Crystals of space group P3m1 that contain carbon: formation energy, density and volume per atom

The formation energy, density and volume per atom of 16 crystals of space group P3m1 that contain carbon were computed at the PBE level with Quantum ESPRESSO. The table below collects the results.

```
crystal     formation energy (eV/atom)  density (g/cm³)  volume per atom (Å³)
Tl2CO                           0.5586              9.4                19.218
HfTiMo2CN3                     -0.6730              9.2                10.657
Ta2Nb3CN4                      -0.9962             10.7                11.040
Si3GeC2                         0.2053              3.8                13.248
Si3Sn2C3                        0.5634              4.6                16.046
Ga2CO                          -0.4525              5.4                12.799
Ti5NbC3N3                      -1.2668              5.6                10.077
Ti3NbAl2C2                     -0.7212              4.6                14.117
Ti3Ta5C4                       -0.5537             11.2                13.506
Si2GeC3                         0.1293              4.0                11.413
TaGaC2                          0.3249              8.3                13.793
GePb2C                          0.9964              8.0                25.882
SiPbC2                          0.8693              7.5                14.307
ZrTa4WC6                       -0.5693             13.1                11.335
TaSi5C6                        -0.1329              4.9                11.137
Si4GeC3                         0.0459              3.4                13.400
```

A higher formation energy generally went together with a larger volume per atom. Si2GeC3 was an exception when compared with Ti3NbAl2C2. Its formation energy was higher, 0.1293 eV/atom against -0.7212 eV/atom, and yet its volume per atom was smaller, 11.413 Å³ against 14.117 Å³. The 3 crystals that contain nitrogen had a mean volume per atom of 10.591 Å³, the others one of 14.631 Å³.